## Crystals of space group I4/mmm that contain chlorine: formation energy, density and minimum direct gap

Below are 6 crystals of space group I4/mmm that contain chlorine. For each, formation energy, density and minimum direct gap were computed with r2SCAN+D3(BJ) in VASP.

| crystal | formation energy (eV/atom) | density (g/cm³) | minimum direct gap (eV) |
|---|---|---|---|
| HgCl | -0.7060 | 7.19 | 3.334 |
| Na2La2BiCl5 | -1.9655 | 3.43 | 0.303 |
| Na2La2NCl5 | -1.9871 | 3.15 | 0.152 |
| Na2La2SbCl5 | -2.0179 | 3.06 | 0.284 |
| LiCl | -2.0674 | 1.82 | 6.745 |
| Na2La2AsCl5 | -2.1240 | 3.05 | 0.293 |

Where the density is higher, the formation energy is mostly higher too. One exception is Na2La2AsCl5. Its density is higher than that of LiCl, 3.05 g/cm³ against 1.82 g/cm³. Yet its formation energy is lower, -2.1240 eV/atom against -2.0674 eV/atom.